Computed values of densities of states near the Fermi level: crystals that contain boron

This table contains calculated densities of states near the Fermi level for 10 crystals that contain boron. Method: LDA. Program: SIESTA. The crystal structures were relaxed beforehand with r2SCAN. Mean atomic mass: obtained from the formula, not computed.

```
crystal,structure,mean atomic mass (u),DOS within 0.2 eV of the Fermi level (states/eV per atom)
ReB2,P6_3/mmc,69,0.2
GaB2Sb3,P3m1,76,0.1
Ga2InB2Sb5,R3m,88,0.1
Mo2B,I4/mcm,68,0.7
InBSbAs,Pm,81,0.1
InB3P4,P-4m2,34,0.1
Mo3B2,P4/mbm,62,0.5
InBP2,P-3m1,47,0.4
WB,I4_1/amd,97,0.3
HfB2,P6/mmm,67,0.1
```

Sorting the entries by density of states near the Fermi level does not bring the mean atomic mass into any clear order. The 3 crystals that contain antimony have a mean density of states near the Fermi level of 0.1 states/eV per atom, the remaining ones a mean of 0.3 states/eV per atom.